Crystals that contain gallium: density and mean nearest-neighbour distance

Using UPET with PET-OMAD-S, the density and mean nearest-neighbour distance were calculated for 10 crystals that contain gallium. The table below shows what came out. Unlike the other columns, the mean atomic mass needs no calculation of this kind. We can work it out from the formula alone.

| crystal | density (g/cm³) | mean atomic mass (u) | mean nearest-neighbour distance (Å) |
|---|---|---|---|
| Ga5Sb2As3 (Cm) | 5.448 | 82 | 2.492 |
| AlGa2As3 (Imm2) | 4.748 | 65 | 2.454 |
| Al4Ga3InN8 (Cm) | 4.953 | 34 | 1.916 |
| Ga2Se3 (Pnma) | 5.081 | 75 | 2.406 |
| Ga4AsP3 (Amm2) | 4.474 | 56 | 2.364 |
| Ga5InSb2As4 (Pm) | 5.470 | 84 | 2.502 |
| Ga2SbAs3 (P3m1) | 5.193 | 81 | 2.498 |
| Ga3PN2 (Imm2) | 5.361 | 45 | 2.018 |
| Al2GaIn2As5 (R3m) | 4.843 | 73 | 2.501 |
| Zr2Ga (I4/mcm) | 7.084 | 84 | 2.799 |

Comparing any two crystals in the table, the one with the larger mean nearest-neighbour distance will usually have the higher mean atomic mass too. This is a general pattern rather than a rule without exceptions. One exception is given by Al2GaIn2As5 and Ga5Sb2As3, with values of mean nearest-neighbour distance of 2.501 Å and 2.492 Å and values of mean atomic mass of 73 u and 82 u. Here the crystal with the larger mean nearest-neighbour distance, Al2GaIn2As5, has the lower mean atomic mass. Of all the crystals in the table, Zr2Ga has the largest mean nearest-neighbour distance, at 2.799 Å, and Al4Ga3InN8 has the smallest mean nearest-neighbour distance, at 1.916 Å.